**Density, mean nearest-neighbour distance and minimum direct gap computed for crystals of three elements**

The following table gives calculated density, mean nearest-neighbour distance and minimum direct gap for 11 crystals of three elements. The calculations used PBEsol and were carried out with Quantum ESPRESSO 7.5. Mean atomic masses are included for reference. They follow from the formula of each crystal.

\begin{tabular}{lrrrr}
\hline
crystal & density (g/cm³) & mean atomic mass (u) & mean nearest-neighbour distance (Å) & minimum direct gap (eV) \\
\hline
NaLiS2 (P3m1) & 2.045 & 24 & 2.436 & 1.11 \\
MgHF (half-Heusler) & 2.552 & 15 & 2.108 & 4.13 \\
NiSi3P4 (I-42m) & 3.212 & 33 & 2.191 & 0.48 \\
NaBrO3 (P2\_13) & 3.344 & 30 & 1.833 & 4.39 \\
Ti3Si3N8 (R3) & 3.654 & 24 & 1.783 & 1.69 \\
CsCuSe2 (Cmcm) & 3.892 & 89 & 2.628 & 0.83 \\
Y2GeS4 (I-4m2) & 3.944 & 54 & 2.689 & 1.36 \\
Mg2Zn5O7 (R3m) & 4.895 & 35 & 1.970 & 0.97 \\
NaLaO2 (R-3m) & 5.045 & 48 & 2.475 & 4.32 \\
LiInO2 (P-6m2) & 5.248 & 38 & 2.085 & 1.04 \\
TiSn3O8 (I-42m) & 6.695 & 44 & 1.964 & 2.05 \\
\hline
\end{tabular}

In general, a higher mean atomic mass is accompanied by a higher density, with some exceptions. The tendency does not hold for CsCuSe2 and LiInO2. Although the mean atomic mass of CsCuSe2 is higher (89 u compared with 38 u), its density, 3.892 g/cm³, is lower than that of LiInO2, 5.248 g/cm³. The volume per atom of CsCuSe2 is 37.8 Å³, compared with 12.2 Å³ for LiInO2. This difference outweighs the heavier atoms of CsCuSe2, which is why CsCuSe2 is the less dense crystal.